## Formation energy, mean nearest-neighbour distance and band gap across a set of crystals of space group C2/m that contain selenium

The table below gives the formation energy, mean nearest-neighbour distance and band gap of 13 crystals of space group C2/m that contain selenium, calculated with r2SCAN in the unnamed plane-wave code.

```json
[
  {"crystal": "Zn6SeS5", "formation energy (eV/atom)": -0.65, "mean nearest-neighbour distance (Å)": 2.4998, "band gap (eV)": 0.00},
  {"crystal": "Pb5SeS4", "formation energy (eV/atom)": -0.69, "mean nearest-neighbour distance (Å)": 2.9862, "band gap (eV)": 0.69},
  {"crystal": "GaInSe3", "formation energy (eV/atom)": -0.54, "mean nearest-neighbour distance (Å)": 2.5621, "band gap (eV)": 0.00},
  {"crystal": "Pb7Se2S5", "formation energy (eV/atom)": -0.68, "mean nearest-neighbour distance (Å)": 2.9984, "band gap (eV)": 0.67},
  {"crystal": "CaMgSe2", "formation energy (eV/atom)": -1.78, "mean nearest-neighbour distance (Å)": 2.6799, "band gap (eV)": 2.68},
  {"crystal": "Y2Si2Se7", "formation energy (eV/atom)": -1.08, "mean nearest-neighbour distance (Å)": 2.3647, "band gap (eV)": 0.85},
  {"crystal": "La2SeNF", "formation energy (eV/atom)": -2.71, "mean nearest-neighbour distance (Å)": 2.5385, "band gap (eV)": 2.38},
  {"crystal": "HgSn5Se6", "formation energy (eV/atom)": -0.36, "mean nearest-neighbour distance (Å)": 2.9526, "band gap (eV)": 0.00},
  {"crystal": "Mg6Te5Se", "formation energy (eV/atom)": -1.05, "mean nearest-neighbour distance (Å)": 2.8664, "band gap (eV)": 1.08},
  {"crystal": "Nb2Se5", "formation energy (eV/atom)": -0.55, "mean nearest-neighbour distance (Å)": 2.4156, "band gap (eV)": 0.00},
  {"crystal": "SnPb3Se4", "formation energy (eV/atom)": -0.61, "mean nearest-neighbour distance (Å)": 3.0461, "band gap (eV)": 0.34},
  {"crystal": "GeSn5Se6", "formation energy (eV/atom)": -0.36, "mean nearest-neighbour distance (Å)": 2.9141, "band gap (eV)": 0.00},
  {"crystal": "Pb3Se2S", "formation energy (eV/atom)": -0.68, "mean nearest-neighbour distance (Å)": 3.0335, "band gap (eV)": 0.68}
]
```

It helps to group the crystals. Those that contain tin, 3 in all, have a mean band gap of 0.11 eV, while the others come to 0.90 eV. In most cases, going to a crystal with a higher formation energy brings a smaller band gap. A counterexample is CaMgSe2, which has a higher formation energy than La2SeNF (-1.78 eV/atom against -2.71 eV/atom) and still a band gap that is larger (2.68 eV against 2.38 eV).